## Crystals of space group P-4m2: lattice parameter a, band gap and density

This table collects calculated lattice parameter a, band gap and density for 14 crystals of space group P-4m2, obtained with PW91 as implemented in GPAW 26.7.0. The column of mean atomic mass derives from the chemical formula rather than from the calculations.

| crystal | a (Å) | band gap (eV) | mean atomic mass (u) | density (g/cm³) |
|---|---|---|---|---|
| HgCdTe2 | 4.683 | 0.0 | 142.1 | 6.5 |
| GaInSb2 | 4.524 | 0.0 | 107.0 | 5.4 |
| GaAlSb2 | 4.394 | 0.4 | 85.1 | 4.7 |
| In4SbAsP2 | 4.359 | 0.0 | 89.7 | 5.1 |
| Hg2SeS | 4.337 | 0.0 | 128.1 | 7.4 |
| In2AsP | 4.285 | 0.0 | 83.9 | 5.0 |
| Cd2SeS | 4.275 | 0.7 | 84.0 | 5.0 |
| GaInAs2 | 4.211 | 0.0 | 83.6 | 5.2 |
| GaInP2 | 4.050 | 0.7 | 61.6 | 4.3 |
| AlInP2 | 4.040 | 1.6 | 50.9 | 3.6 |
| In2SbN | 3.946 | 0.0 | 91.4 | 6.2 |
| Zn2SeS | 3.945 | 1.5 | 60.4 | 4.6 |
| In2AsN | 3.945 | 0.0 | 79.6 | 6.0 |
| GaAlP2 | 3.907 | 1.6 | 39.7 | 3.1 |

On the whole, the lattice parameter a follows the mean atomic mass, with a higher mean atomic mass usually accompanied by a larger lattice parameter a. One case against the tendency: In2SbN, with a higher mean atomic mass than In2AsP (91.4 u against 83.9 u), has a lattice parameter a of 3.946 Å, which is smaller than the 4.285 Å of In2AsP. In the data for In2AsN and AlInP2, too, the tendency does not hold. The mean atomic mass is higher for In2AsN (79.6 u) than for AlInP2 (50.9 u), yet the lattice parameter a of In2AsN is smaller, with 3.945 Å against 4.040 Å. For lattice parameter a, the extremes are HgCdTe2 with 4.683 Å and GaAlP2 with 3.907 Å. Down one group of the periodic table, with all else unchanged, the lattice parameter a increases at every step: GaInP2 4.050 Å, GaInAs2 4.211 Å, GaInSb2 4.524 Å.